Point defects in crystals that contain sulfur compared by change in volume per atom, maximum gap near the Fermi level and distance to the site's neighbours

For 11 point defects in crystals that contain sulfur, the change in volume per atom, maximum gap near the Fermi level and distance to the site's neighbours given here were calculated with GFN1-xTB, using tblite.

<table>
<tr><th>crystal</th><th>crystal structure</th><th>defect</th><th>change in volume (%)</th><th>max. gap near the Fermi level (eV)</th><th>mean distance to neighbours (Å)</th></tr>
<tr><td>W2SeS3</td><td>P3m1</td><td>8.33% P</td><td>-1.20</td><td>0.64</td><td>2.453</td></tr>
<tr><td>WS2</td><td>P6_3/mmc</td><td>Te-doped, cell of 24 atoms</td><td>1.27</td><td>1.56</td><td>2.711</td></tr>
<tr><td>MoSeS</td><td>R3m</td><td>25% Cl</td><td>2.60</td><td>0.23</td><td>2.910</td></tr>
<tr><td>TiS2</td><td>Fd-3m</td><td>Se-doped, cell of 48 atoms</td><td>0.21</td><td>0.23</td><td>2.504</td></tr>
<tr><td>W2Mo2SeS7</td><td>Cm</td><td>V-doped, cell of 24 atoms</td><td>-1.16</td><td>0.59</td><td>2.395</td></tr>
<tr><td>W3MoS8</td><td>Pmm2</td><td>N-doped, cell of 24 atoms</td><td>-0.97</td><td>0.57</td><td>2.004</td></tr>
<tr><td>W4SeS7</td><td>Pm</td><td>14.3% P</td><td>-2.53</td><td>0.57</td><td>2.472</td></tr>
<tr><td>MoS2</td><td>P6_3/mmc</td><td>W-doped, +1.5% biaxial strain in the (0001) plane, cell of 24 atoms</td><td>-0.18</td><td>1.46</td><td>2.408</td></tr>
<tr><td>WMoS4</td><td>P-6m2</td><td>In-doped, +3% biaxial strain in the (0001) plane, cell of 24 atoms</td><td>-1.67</td><td>0.79</td><td>2.528</td></tr>
<tr><td>WSeS</td><td>P-6m2</td><td>Sb-doped, cell of 24 atoms</td><td>-1.14</td><td>0.54</td><td>2.741</td></tr>
<tr><td>WMoSe2S2</td><td>P3m1</td><td>P-doped, cell of 36 atoms</td><td>-0.64</td><td>0.69</td><td>2.502</td></tr>
</table>

V-doped W2Mo2SeS7 and W-doped MoS2 have nearly the same distance to the site's neighbours, 2.395 Å and 2.408 Å, yet differ clearly in maximum gap near the Fermi level, with 0.59 eV against 1.46 eV. The values of the distance to the site's neighbours and of the maximum gap near the Fermi level appear largely unrelated in the present selection. Averaged over the 6 crystals that contain selenium, the maximum gap near the Fermi level is 0.54 eV. For the others it is 0.92 eV.